Calculated mean nearest-neighbour distance and formation energy of crystals that contain titanium

We look at 11 crystals that contain titanium. The table gives their mean nearest-neighbour distance and formation energy. The values were calculated in GPAW with PBEsol. The mean atomic mass does not come from the calculations. It is found from the formula alone.

```
crystal	structure	mean atomic mass (u)	mean nearest-neighbour distance (Å)	formation energy (eV/atom)
Ti5VC6	C2/m	30	2.119	-0.84
TiS2	Fd-3m	37	2.407	-1.35
TiCoNi2Si8	Cmmm	37	2.344	-0.34
ZrTi2CN2	I4mm	38	2.105	-1.58
Ti2SiGe	Pmmm	49	2.617	-0.56
Ti3Zn	Cu3Au type	52	2.800	-0.13
TiCo	P4/nmm	53	2.455	-0.16
HfTiMoN3	P3m1	61	2.153	-1.34
TiSn3Se2S6	Cm	63	2.504	-0.59
HfTiN2	P4/mmm	64	2.189	-1.86
Ti3Ta2CuRu4	P4mm	97	2.644	-0.46
```

Crystals with a higher formation energy mostly have a larger mean nearest-neighbour distance as well. TiCoNi2Si8 has a higher formation energy than TiSn3Se2S6 (-0.34 eV/atom against -0.59 eV/atom). Yet its mean nearest-neighbour distance is smaller: 2.344 Å against 2.504 Å. Of all the crystals, Ti3Zn has the largest mean nearest-neighbour distance. It is 2.800 Å. At the other end stands ZrTi2CN2, with 2.105 Å.

A calculation like this does not show that a crystal can be made. Some of these crystals exist only on paper.